Calculated change in volume per atom and distance to the site's neighbours for bromine-doped crystals that contain sulfur

What follows is a table of 10 bromine-doped crystals that contain sulfur. The change in volume per atom and distance to the site's neighbours in it were calculated at the SevenNet-l3i5 level with SevenNet 0.13.0.

```
crystal     crystal structure                      defect  change in volume (%)  mean distance to neighbours (Å)
Cd6Te2Se3S               P3m1  Br-doped, cell of 36 atoms                  -0.1                             2.92
CdZnS2                   P3m1  Br-doped, cell of 36 atoms                   1.0                             2.75
Nb2BiSbS4               P-3m1  Br-doped, cell of 32 atoms                   1.4                             2.66
LiAuS                    Fddd  Br-doped, cell of 24 atoms                   1.5                             2.74
Mg6SeSO4                P-3m1  Br-doped, cell of 48 atoms                   1.7                             2.64
SiGeSe2S2                  C2  Br-doped, cell of 36 atoms                   1.8                             2.55
CdS2                     Pa-3  Br-doped, cell of 24 atoms                   2.1                             2.78
Ga2Ag2TeS3                 C2  Br-doped, cell of 32 atoms                   2.1                             2.85
LiGaS2                  P-3m1  Br-doped, cell of 36 atoms                   2.2                             2.80
CuBS2                   I-42d  Br-doped, cell of 32 atoms                   2.6                             2.28
```

In this table I can't see any clear relation between change in volume per atom and distance to the site's neighbours. Splitting the table helps here: 3 crystals contain cadmium, with a mean distance to the site's neighbours of 2.82 Å, while the others average 2.65 Å. If you sort by distance to the site's neighbours, Br-doped Cd6Te2Se3S comes out on top with 2.92 Å and Br-doped CuBS2 at the bottom with 2.28 Å.